The following table gives c-axis Drude plasma energy and mean nearest-neighbour distance for 11 crystals that contain hafnium. The values were obtained with PBE, as implemented in Quantum ESPRESSO 7.5.

\begin{tabular}{lrrr}
\hline
crystal & structure & c-axis Drude plasma energy (eV) & mean nearest-neighbour distance (Å) \\
\hline
HfAl3 & I4/mmm & 4.60 & 2.79 \\
Hf2AlCu & P3m1 & 2.55 & 2.75 \\
ZrHfGe2 & P4/mmm & 2.59 & 2.73 \\
ZrHfC2 & R-3m & 3.33 & 2.34 \\
Hf2CN & P4/mmm & 6.64 & 2.30 \\
ZrHfN2 & P4/mmm & 8.85 & 2.28 \\
ZrHfN2 & P-6m2 & 6.87 & 2.28 \\
HfNbCN & P3m1 & 4.05 & 2.28 \\
HfTaC2 & P4/mmm & 6.80 & 2.27 \\
HfTiCN & P4/mmm & 5.90 & 2.22 \\
HfMoCN & P3m1 & 1.16 & 2.20 \\
\hline
\end{tabular}

The c-axis Drude plasma energy ranges from 1.16 eV for HfMoCN to 8.85 eV for ZrHfN2 (P4/mmm). For these crystals, the mean nearest-neighbour distance and the c-axis Drude plasma energy appear unrelated. For HfTiCN and HfMoCN, the mean nearest-neighbour distance is 2.22 Å and 2.20 Å, nearly the same, whereas the c-axis Drude plasma energy is 5.90 eV and 1.16 eV.